Table lists 11 crystals of two elements with density, Young's modulus and volume per atom, calculated with r2SCAN in the unnamed plane-wave code.

```
crystal    structure  density (g/cm³)  Young's modulus (GPa)  volume per atom (Å³)
WMo3            P2/m            12.46                 351.17                15.712
MoC        NiAs type             8.58                 552.01                10.452
SnS        rock salt             5.12                  82.45                24.457
Mg3P2          P-3m1             2.30                  78.89                19.438
Nb3Se4        P6_3/m             6.40                 115.30                22.045
NbMo            Cmmm             9.41                 191.15                16.655
Si3Sn           P3m1             3.59                 127.52                23.498
TiO2        fluorite             4.82                 259.77                 9.180
ScIr2    cubic Laves            14.31                 279.63                16.604
ThPt2    cubic Laves            17.42                 191.16                19.776
Hf3Ge          Pm-3n            12.71                 133.87                19.855
```

Crystals with a higher Young's modulus mostly have a smaller volume per atom. Counterexample: Young's modulus of Si3Sn is higher than that of Mg3P2 (127.52 GPa, 78.89 GPa), yet the volume per atom of Si3Sn is larger (23.498 Å³, 19.438 Å³). Range of Young's modulus: from 78.89 GPa for Mg3P2 to 552.01 GPa for MoC.